# The mean nearest-neighbour distance and elastic constant C11 of crystals that contain indium, as calculated

For 16 crystals that contain indium, I calculated the mean nearest-neighbour distance and elastic constant C11 with PET-OMAD-S in UPET 0.3.1, and the results are in the table below.

```
crystal,structure,mean nearest-neighbour distance (Å),C11 (GPa)
Mg3In2,R-3m,3.0190,52.5
InAg9AuSn,P4mm,2.8894,132.1
Li2InAu,F-43m,2.7863,69.5
AlGaIn2Sb4,P3m1,2.7023,73.5
ZnGaInTe4,I-4,2.6674,54.4
In3SbP2,P3m1,2.5870,86.9
Al3InAs4,R3m,2.4748,111.6
ZnIn4P4S,R3m,2.4743,111.7
Ga2In5As6N,R3m,2.4657,99.0
Sc3InC,Pm-3m,2.4376,212.2
Ga2InAsP2,I-4m2,2.4169,122.8
GaIn2N3,P-3m1,2.2349,307.9
InBAs2,R3m,2.2264,92.8
YGaIn2N4,I4/mmm,2.1615,268.9
YGa3In2N6,P3m1,2.0065,218.9
YIn2BN4,I4/mmm,1.8719,170.3
```

GaIn2N3 has the highest elastic constant C11 in the table, at 307.9 GPa, and Mg3In2 the lowest, at 52.5 GPa. There is a tendency for a larger mean nearest-neighbour distance to come with a lower elastic constant C11. Compare InAg9AuSn with InBAs2. The mean nearest-neighbour distance of InAg9AuSn is larger (2.8894 Å against 2.2264 Å), and still its elastic constant C11 of 132.1 GPa is higher than that of InBAs2, which is 92.8 GPa. The same goes for GaIn2N3 compared with YIn2BN4. Its mean nearest-neighbour distance is larger, 2.2349 Å versus 1.8719 Å, but its elastic constant C11, at 307.9 GPa, is higher than the 170.3 GPa of YIn2BN4.